Calculations with AM05 in SIESTA 5.4.2 give the maximum gap near the Fermi level, maximum shift of a host atom and outward shift of the neighbours of 6 point defects in crystals that contain sulfur, collected in the table below.

| crystal | crystal structure | defect | max. gap near the Fermi level (eV) | max. shift of a host atom (Å) | mean outward shift of neighbours (Å) |
|---|---|---|---|---|---|
| Rb2S | antifluorite | Rb vacancy, cell of 23 atoms | 2.28 | 0.24 | 0.1 |
| SnS2 | – | Sn-on-S antisite, sheet, cell of 36 atoms | 0.33 | 0.17 | 0.1 |
| CdPbSeS | R3m | S-on-Pb antisite, cell of 28 atoms | 0.63 | 0.44 | 0.0 |
| Bi3SbS6 | – | S vacancy (site 3 of 6), sheet, cell of 29 atoms | 0.98 | 0.23 | -0.2 |
| Mg4CdS5 | R3m | S vacancy (site 4 of 5), cell of 29 atoms | 2.37 | 0.73 | -0.3 |
| CdS | zinc blende | S vacancy, cell of 31 atoms | 1.93 | 0.47 | -0.5 |

Where the maximum gap near the Fermi level is larger, the maximum shift of a host atom is mostly larger too. Not every pair fits. With a maximum gap near the Fermi level of 2.28 eV, the Rb vacancy in Rb2S is ahead of the S-on-Pb antisite in CdPbSeS at 0.63 eV, but its maximum shift of a host atom of 0.24 Å is smaller than the 0.44 Å of the S-on-Pb antisite in CdPbSeS. Looking at maximum gap near the Fermi level alone, the S vacancy in Mg4CdS5 leads with 2.37 eV, and the Sn-on-S antisite in SnS2 trails with 0.33 eV.